### Computed minimum optical phonon frequency and elastic constant C11 across crystals that contain selenium

Below are 8 crystals that contain selenium with their minimum optical phonon frequency and elastic constant C11, as calculated in SevenNet 0.13.0 with SevenNet-l3i5.

| crystal | structure | min. optical phonon at Γ (cm⁻¹) | C11 (GPa) |
|---|---|---|---|
| Sr2Li2SeSF2 | P4mm | 79 | 103.71 |
| TiZnSeC | R3m | 83 | 71.87 |
| Zn2Cd2Te3Se | R3m | 27 | 65.66 |
| Mg3Ag2P2Se | P4/mmm | −49 | 115.55 |
| LiAlFe4Se8 | F-43m | 43 | 88.70 |
| YSbTeSe | R3m | 37 | 30.00 |
| Hg5Te4Se | I-4m2 | 16 | 56.52 |
| GaInSe2 | P4/mmm | 54 | 72.57 |

Sorting by elastic constant C11 does not bring the minimum optical phonon frequency into any recognisable order. Of all crystals in the table, TiZnSeC has the highest minimum optical phonon frequency (83 cm⁻¹) and Mg3Ag2P2Se the lowest minimum optical phonon frequency (−49 cm⁻¹). Where a phonon frequency in the table is negative, read it as imaginary. It tells us the structure isn't stable in this form. A word of caution: some of these crystals exist only on paper, and calculations of this kind can't tell us which ones can be made.